Table of band gap, volume per atom and density for a set of crystals that contain silver

Calculations with r2SCAN+D3(BJ)-ATM in the unnamed code have now been completed for 12 crystals that contain silver, and the table presents the resulting band gap, volume per atom and density. The mean atomic mass listed in the table is not a result of the calculations but follows directly from the chemical formula.

| crystal | structure | band gap (eV) | volume per atom (Å³) | mean atomic mass (u) | density (g/cm³) |
|---|---|---|---|---|---|
| AlGaAg2S4 | I-4 | 2.1 | 21.11 | 55.1 | 4.3 |
| Ag2S | Pn-3m | 2.0 | 25.79 | 82.6 | 5.3 |
| Cd2AgCCl | P4mm | 1.3 | 18.28 | 76.0 | 6.9 |
| Ag4SO | P-43m | 1.1 | 21.29 | 79.9 | 6.2 |
| InAgSe2 | I-42d | 0.4 | 27.72 | 95.2 | 5.7 |
| LiAg3 | Cu3Au type | 0.0 | 16.24 | 82.6 | 8.4 |
| InAgTeO | P3m1 | 0.0 | 22.32 | 91.6 | 6.8 |
| Ag3Sn | Pmmn | 0.0 | 18.54 | 110.6 | 9.9 |
| LaAgTeO | P3m1 | 0.0 | 25.71 | 97.6 | 6.3 |
| AlAg7 | Fm-3m | 0.0 | 16.77 | 97.8 | 9.7 |
| Ca3Ag3As2P | P-6 | 0.0 | 20.54 | 69.4 | 5.6 |
| Cu5Ag3 | I4/mmm | 0.0 | 13.59 | 80.2 | 9.8 |

On the whole, volume per atom and density move in opposite directions across the table, although individual crystals depart from this. The comparison of InAgSe2 with AlGaAg2S4 runs against this tendency. Although the volume per atom of InAgSe2 is larger, at 27.72 Å³ compared with 21.11 Å³, its density of 5.7 g/cm³ is higher than the 4.3 g/cm³ of AlGaAg2S4. Since density is the mean atomic mass divided by the volume per atom, the greater mean atomic mass of InAgSe2 (95.2 u, against 55.1 u for AlGaAg2S4) more than offsets its larger volume per atom and makes it the denser crystal. A similar departure is observed when InAgTeO is compared with Ca3Ag3As2P. The volume per atom is larger for InAgTeO (22.32 Å³) than for Ca3Ag3As2P (20.54 Å³), whereas the density of InAgTeO (6.8 g/cm³) is higher than that of Ca3Ag3As2P (5.6 g/cm³). Although InAgTeO has the larger volume per atom, it is the denser of the two because its atoms are heavier on average, at 91.6 u against 69.4 u for Ca3Ag3As2P. Among all entries, the density is highest for Ag3Sn, with 9.9 g/cm³, and lowest for AlGaAg2S4, with 4.3 g/cm³.

These calculations leave open whether all of the crystals can actually be made, and some of them have so far existed only on paper.